**Surface energy and mean nearest-neighbour distance of films that contain vanadium**

Listed are 7 films that contain vanadium with their surface energy and mean nearest-neighbour distance, all computed at the PET-OMat-S level in UPET.

| crystal | crystal structure | film | surface energy (J/m²) | mean nearest-neighbour distance (Å) |
|---|---|---|---|---|
| NbVS4(010) | Cmmm | 8.3 Å | 0.16 | 2.31 |
| TiVO4(010) | Cmmm | 6.6 Å | 0.36 | 1.86 |
| ScVSi4(110) | F222 | 4.1 Å | 1.12 | 2.53 |
| VWSi4(010) | Cmmm | 11.7 Å | 2.20 | 2.53 |
| VNi2(001) | Immm | 3.8 Å | 2.63 | 2.51 |
| NbVN2(100) | Imm2 | 8.5 Å | 2.69 | 2.05 |
| VCoB2(100) | I-4m2 | 4.4 Å | 3.52 | 1.94 |

The surface energy is highest for VCoB2(100) and lowest for NbVS4(010), at 3.52 J/m² and 0.16 J/m². In this table, the surface energy does not follow the mean nearest-neighbour distance in any clear way. ScVSi4(110) and VNi2(001) are close in mean nearest-neighbour distance, at 2.53 Å and 2.51 Å, yet far apart in surface energy, at 1.12 J/m² and 2.63 J/m².